**Mean nearest-neighbour distance, density and formation energy of crystals of four elements**

Below are the mean nearest-neighbour distance, density and formation energy for 16 crystals of four elements, calculated with PBE as implemented in VASP 6.6.1. The mean atomic mass column comes straight from the chemical formula rather than from the calculations.

```
crystal      structure  mean nearest-neighbour distance (Å)  density (g/cm³)  mean atomic mass (u)  formation energy (eV/atom)
Sc5AlIn2N8        P3m1                                2.083            4.288                    37                       -1.16
Ba2Li2Mg2O5      P-3m1                                2.280            4.664                    38                       -2.13
Na2Sb2S3O3          R3                                2.262            3.739                    43                       -0.81
ScAlIn2N4        P-42m                                2.018            5.233                    45                       -0.65
MnZnAl9W         P-6m2                                2.640            4.701                    46                        0.00
Co3RuSi3Ge          R3                                2.347            7.561                    54                       -0.48
ZnFePBr             Cm                                2.444            5.142                    58                       -0.10
AlGa3Sb2N2        Pmm2                                2.177            5.484                    63                       -0.02
Sn2Pb4P2O13       Imm2                                1.935            8.248                    64                       -1.51
AlIn3As2N2        P3m1                                2.290            5.531                    69                        0.09
NbV2MoSe8         Pmmm                                2.484            5.838                    77                       -0.48
SrPd2AsP          P4mm                                2.652            6.892                    81                       -0.78
Al2In3BiAs4        R3m                                2.614            5.210                    91                       -0.20
CuBiTeO         P4/nmm                                2.522            8.611                   104                       -0.56
MnZnCd2Te4          Cm                                2.741            5.320                   107                       -0.36
Cs4InTl3I8       P-3m1                                3.675            4.512                   142                       -1.17
```

Of all the entries, Cs4InTl3I8 shows the largest mean nearest-neighbour distance (3.675 Å) and Sn2Pb4P2O13 the smallest (1.935 Å). Crystals with a higher mean atomic mass tend to have a larger mean nearest-neighbour distance as well, though the trend is not strict. The trend breaks for Sn2Pb4P2O13 relative to Ba2Li2Mg2O5, where a higher mean atomic mass (64 u rather than 38 u) comes with a mean nearest-neighbour distance that is smaller, namely 1.935 Å rather than 2.280 Å.